## Calculated maximum atomic spin moment and Poisson's ratio of crystals of two elements

The maximum atomic spin moment and Poisson's ratio of 7 crystals of two elements are shown below. They were computed with VASP at the PBEsol level.

| crystal | max. spin moment of an atom (μB) | Poisson's ratio |
|---|---|---|
| FeRu (CsCl type) | 2.4 | 0.318 |
| VAg3 (P4/mmm) | 1.6 | 0.346 |
| LiFe3 (Cu3Au type) | 1.9 | 0.321 |
| TiCu (CsCl type) | 0.6 | 0.363 |
| MgRu2 (cubic Laves) | 0.4 | 0.414 |
| Co2Cu (CdI2 type) | 1.6 | 0.303 |
| CoCu3 (Cu3Au type) | 1.3 | 0.354 |

Among these crystals, the Poisson's ratio is highest for MgRu2 and lowest for Co2Cu. The values are 0.414 and 0.303. The table shows a tendency. The larger the maximum atomic spin moment, the lower the Poisson's ratio, in most cases. LiFe3 goes against this tendency when set beside Co2Cu. Its maximum atomic spin moment is larger (1.9 μB against 1.6 μB). Its Poisson's ratio is higher (0.321 against 0.303).